The table lists substitution energy, change in volume per atom and distance to the site's neighbours for 7 silver-doped crystals that contain sulfur. All values were calculated with PET-MAD-S 1.6 in UPET.

\begin{tabular}{lrrrrr}
\hline
crystal & crystal structure & defect & substitution energy (eV) & change in volume (\%) & mean distance to neighbours (Å) \\
\hline
Ge3TeSeS & Cm & Ag-doped, −1.5\% biaxial strain in the (11-20) plane, cell of 24 atoms & -0.327 & 1.19 & 2.914 \\
GaCd2CuS4 & I-42m & Ag-doped, cell of 40 atoms & 0.181 & 1.42 & 2.551 \\
Co2CuS4 & spinel & Ag-doped, cell of 28 atoms & 0.840 & 2.30 & 2.391 \\
Zn4Cd2SeS5 & P3m1 & Ag-doped, cell of 36 atoms & 1.531 & -0.76 & 2.549 \\
InCdSbS & R3m & Ag-doped, cell of 28 atoms & 0.905 & -0.93 & 2.698 \\
Cu2ZnSnS4 & I-42m & Ag-doped, cell of 40 atoms & 0.493 & 1.45 & 2.505 \\
SnPbTeS & R3m & Ag-doped, cell of 28 atoms & 0.972 & -2.58 & 3.049 \\
\hline
\end{tabular}

Crystals with a larger change in volume per atom mostly have a smaller distance to the site's neighbours. Ag-doped Ge3TeSeS and Ag-doped Zn4Cd2SeS5 are an example of an exception. Although the change in volume per atom of Ag-doped Ge3TeSeS is larger, at 1.19 % against -0.76 %, its distance to the site's neighbours is larger, at 2.914 Å against 2.549 Å. For Ag-doped SnPbTeS, the distance to the site's neighbours is 3.049 Å. No other crystal in the table reaches this value. At the other end, Ag-doped Co2CuS4 has the smallest distance to the site's neighbours, 2.391 Å. Of the crystals in the table, 3 contain copper. Their mean distance to the site's neighbours is 2.482 Å. For the rest the mean is 2.803 Å. The defects are neutral. Their energies refer to atoms exchanged with the pure elements.